Given: the shear modulus, effective electron mass and bulk modulus of 6 crystals of three elements, as calculated with rSCAN in VASP 6.6.1.

| crystal | shear modulus (GPa) | electron mass (mₑ) | bulk modulus (GPa) |
|---|---|---|---|
| Al4SbAs3 (P-43m) | 41.3 | 0.193 | 70 |
| Si4GeSn (I-4m2) | 55.9 | 0.275 | 81 |
| HfPtGe (half-Heusler) | 68.5 | 0.992 | 166 |
| HfSiC2 (P3m1) | 70.3 | 0.351 | 175 |
| HfPtSi (half-Heusler) | 74.2 | 1.055 | 176 |
| HfNF (half-Heusler) | 96.7 | 1.157 | 238 |

Crystals with a larger effective electron mass mostly have a higher bulk modulus. An exception: HfPtGe has a larger effective electron mass than HfSiC2 (0.992 mₑ against 0.351 mₑ), and still its bulk modulus of 166 GPa is lower than that of HfSiC2, 175 GPa. HfNF has the largest effective electron mass in the table, 1.157 mₑ. Al4SbAs3 has the smallest effective electron mass, 0.193 mₑ.